Computed mean nearest-neighbour distance, refractive index at 589 nm and refractive index at 193 nm across crystals that contain gold

Below are 15 crystals that contain gold with their mean nearest-neighbour distance, refractive index at 589 nm and refractive index at 193 nm, as calculated in VASP 6.6.1 with PBEsol. Unlike the other columns, the mean atomic mass needs no calculation beyond the formula.

```
crystal             mean nearest-neighbour distance (Å)  refractive index at 589 nm  refractive index at 193 nm  mean atomic mass (u)
VAuO3 (R-3)                                      1.8753                         3.6                        1.92                    59
Ca2Ag3AuSi2S8 (P2)                               2.3048                         3.2                        2.07                    57
CaAgAuSiS4 (C2)                                  2.2886                         3.2                        2.06                    63
CaAu2SiS4 (I222)                                 2.2744                         3.2                        2.16                    74
Ca2AgAu3Si2S8 (P2)                               2.2772                         3.2                        2.12                    68
AlGaAu2Se4 (I-4)                                 2.4606                         3.1                        2.14                   101
GaInAu2S4 (I-42m)                                2.3716                         2.9                        2.05                    88
AgAuBi8 (C222)                                   2.9431                         2.8                        0.67                   198
AgAuSn8 (C222)                                   2.8595                         2.6                        0.51                   125
AlAuO2 (R3m)                                     1.8902                         2.2                        1.86                    64
Ga8AgAu (C222)                                   2.6099                         2.1                        0.54                    86
Au3Sn (Imm2)                                     2.8210                         2.1                        1.37                   177
Ag3Au3Sn2 (Pmn2_1)                               2.8647                         1.9                        1.19                   144
Cu4AuSn (C2)                                     2.6143                         1.7                        1.34                    95
In8AgAu (C222)                                   2.8331                         1.3                        0.44                   122
```

There is a rough trend that the refractive index at 589 nm is higher where the refractive index at 193 nm is higher. AlGaAu2Se4 and VAuO3 do not follow this. The refractive index at 193 nm of AlGaAu2Se4 is higher (2.14 versus 1.92), but its refractive index at 589 nm of 3.1 is lower than the 3.6 of VAuO3. Of all crystals in the table, CaAu2SiS4 has the highest refractive index at 193 nm (2.16) and In8AgAu the lowest refractive index at 193 nm (0.44). Averaged over the 5 crystals that contain sulfur, the refractive index at 193 nm is 2.09. For the rest it is 1.20.